Calculations with PBEsol in SIESTA supply the density and volume per atom of the 16 crystals that contain fluorine gathered in the following table. As for the mean atomic mass, it follows from the formula and involves no calculation.

```
crystal          structure  density (g/cm³)  volume per atom (Å³)  mean atomic mass (u)
Ag5Br4F             I4/mmm              6.4                22.820                 87.80
CsBiF4                R-3m              5.9                19.545                 69.65
MgAuF3    cubic perovskite              7.5                12.273                 55.65
SnF3                 Fm-3m              3.5                21.025                 43.93
NaLi3F4              Pm-3m              2.6                 9.522                 14.98
KAlF4                I-4m2              2.6                15.001                 23.68
KHF2                I4/mcm              2.5                13.232                 19.53
CaHF                P4/nmm              2.5                13.131                 20.03
La2BrNF2             P-6m2              5.5                20.669                 68.29
CsZnF3    cubic perovskite              5.7                14.876                 51.06
Cs3NaF4              Pm-3m              4.3                23.923                 62.21
KRuF6                 R-3m              3.5                14.863                 31.77
SiF3                 Fm-3m              2.4                14.729                 21.27
AgSnF6                 P-1              5.1                13.817                 42.57
InF3             ReO3 type              4.0                18.026                 42.95
CsAgF3              I4/mcm              5.7                17.209                 59.55
```

Of the crystals listed, Cs3NaF4 has the largest volume per atom, 23.923 Å³, and NaLi3F4 the smallest, 9.522 Å³. Where the volume per atom is larger, the mean atomic mass is usually higher too. For KAlF4, the volume per atom of 15.001 Å³ exceeds the 12.273 Å³ of MgAuF3, yet its mean atomic mass is lower, 23.68 u against 55.65 u, contrary to the trend. In the comparison of SnF3 with CsAgF3, the tendency is also broken. Here SnF3 shows the larger volume per atom, 21.025 Å³ as opposed to 17.209 Å³, but a mean atomic mass of 43.93 u that is lower than the 59.55 u of CsAgF3. CsZnF3 and SiF3 have nearly the same volume per atom (14.876 Å³ and 14.729 Å³) but clearly different mean atomic masses (51.06 u and 21.27 u).